In the table, 9 crystals of space group R-3m are listed together with their band gaps, obtained from PBE calculations performed in GPAW. All structures were relaxed beforehand with rev-vdW-DF2, and these geometries were kept for the present calculations. The column of mean atomic mass is given for reference and follows from the formula alone.

```
crystal   band gap (eV)  mean atomic mass (u)
PbBr2             2.509                122.34
PtTe              0.000                161.34
CoCl2             0.300                 43.28
FeCl2             0.000                 42.25
PbI2              2.212                153.67
MnCl2             2.030                 41.95
Bi2TeSe2          0.543                140.70
Sb2TeSe2          0.181                105.81
ZnI2              1.612                106.39
```

For the subset of 3 crystals that contain tellurium, the average band gap amounts to 0.241 eV, whereas the other crystals average 1.444 eV. For the crystals listed here, the band gap and the mean atomic mass appear to be unrelated.